**Calculated elastic constant C13, elastic constant C12, mean nearest-neighbour distance and effective hole mass for crystals that contain barium**

Each row gives elastic constant C13, elastic constant C12, mean nearest-neighbour distance and effective hole mass for one of 10 crystals that contain barium. The numbers were calculated with PBE, using VASP 6.6.1.

```
crystal,C13 (GPa),C12 (GPa),mean nearest-neighbour distance (Å),hole mass (mₑ)
BaLiBi (P-62m),18.5,16.8,3.3403,0.143
BaCd2P2 (P-3m1),29.2,27.8,2.8071,0.169
BaMg2AsP (P4mm),24.8,10.4,2.7035,0.533
BaNa2S2 (P-3m1),22.6,20.4,2.9088,0.994
BaNb2O6 (P-31m),43.7,109.7,2.0837,1.157
Ba2ZrTiO6 (P4/mmm),87.9,87.6,2.2007,1.270
Ba2TaGaO6 (P4/mmm),89.7,95.0,2.1593,1.397
BaNbAsO6 (P312),47.3,105.0,1.9855,1.589
BaLaGaO4 (I4mm),85.8,78.1,2.1817,1.614
BaLi4N2 (I4_1/amd),23.1,9.6,2.1109,2.104
```

The elastic constant C13 ranges from 18.5 GPa for BaLiBi to 89.7 GPa for Ba2TaGaO6. A higher elastic constant C13 mostly goes with a higher elastic constant C12 here. The tendency does not hold for Ba2ZrTiO6 compared with BaNb2O6. Ba2ZrTiO6 has the higher elastic constant C13, 87.9 GPa against 43.7 GPa. Its elastic constant C12 of 87.6 GPa is still lower than the 109.7 GPa of BaNb2O6. The tendency also fails for BaMg2AsP and BaNa2S2. BaMg2AsP has a higher elastic constant C13 than BaNa2S2 (24.8 GPa vs. 22.6 GPa). Its elastic constant C12, however, is lower than that of BaNa2S2 (10.4 GPa vs. 20.4 GPa).